The table lists Poisson's ratio, Debye temperature and lattice parameter c for 11 crystals of space group I-42m, calculated with HSE06 in VASP.

| crystal | Poisson's ratio | elastic Debye temperature (K) | c (Å) |
|---|---|---|---|
| Ca2InAgSe4 | 0.4114 | 142.2 | 12.38 |
| AlAgHg2Te4 | 0.3260 | 166.1 | 12.62 |
| AlCd2AgTe4 | 0.3306 | 178.1 | 12.62 |
| AlCd2AgSe4 | 0.3498 | 206.1 | 11.61 |
| Mg2InAgSe4 | 0.3519 | 211.2 | 11.80 |
| Mg2AlAgSe4 | 0.3447 | 241.5 | 11.36 |
| AlCd2AgS4 | 0.3533 | 253.3 | 11.04 |
| In2CdSiAs4 | 0.2695 | 277.3 | 11.58 |
| Ga2CdSiAs4 | 0.2522 | 329.8 | 11.20 |
| Al4SeCN2 | 0.2432 | 715.5 | 9.19 |
| Al4CN2O | 0.2583 | 880.9 | 8.95 |

The Poisson's ratio is highest for Ca2InAgSe4, at 0.4114, and lowest for Al4SeCN2, at 0.2432. A lower Debye temperature is mostly found in crystals whose Poisson's ratio is higher. An exception: AlCd2AgS4 has a higher Poisson's ratio than AlAgHg2Te4 (0.3533 against 0.3260), while its Debye temperature is higher (253.3 K against 166.1 K). AlCd2AgS4 0.3533, AlCd2AgSe4 0.3498, AlCd2AgTe4 0.3306: only one element changes, down the group, and the Poisson's ratio drops with each step.